### Computed shear modulus, longitudinal speed of sound and mean nearest-neighbour distance across crystals that contain gallium

Calculations with PBEsol in the unnamed code provided the shear modulus, longitudinal speed of sound and mean nearest-neighbour distance of 11 crystals that contain gallium, which are summarized in the table below.

| crystal | structure | shear modulus (GPa) | longitudinal speed of sound (km/s) | mean nearest-neighbour distance (Å) |
|---|---|---|---|---|
| YAl2GaN4 | Pm | 64.03 | 7.44 | 1.9308 |
| GdGa3O6 | R3 | 68.12 | 6.09 | 1.9705 |
| AlGa5As3N3 | Pm | 51.40 | 5.66 | 2.1133 |
| Y3Sc2GaN6 | C2/m | 107.83 | 7.61 | 2.2479 |
| ZnGaCuS3 | Cm | 36.02 | 5.48 | 2.2727 |
| Ga5AsP4 | Imm2 | 51.01 | 5.82 | 2.3619 |
| AlGa2AsP2 | C222_1 | 47.39 | 5.99 | 2.3762 |
| Al3GaCd4As4S4 | R3m | 28.43 | 4.79 | 2.3973 |
| GaCuHg2Se4 | I-4 | 20.68 | 3.51 | 2.4559 |
| AlGaBi2 | P3m1 | 21.48 | 3.26 | 2.7418 |
| GaSb | rock salt | 20.98 | 3.68 | 2.8490 |

There is a general tendency for the shear modulus to be lower in crystals whose mean nearest-neighbour distance is larger. Not every pair follows the rule. For Y3Sc2GaN6 the mean nearest-neighbour distance is 2.2479 Å and for YAl2GaN4 it is 1.9308 Å, yet the shear modulus of Y3Sc2GaN6 (107.83 GPa) is higher than that of YAl2GaN4 (64.03 GPa). The largest mean nearest-neighbour distance in the table belongs to GaSb, at 2.8490 Å, and the smallest to YAl2GaN4, at 1.9308 Å.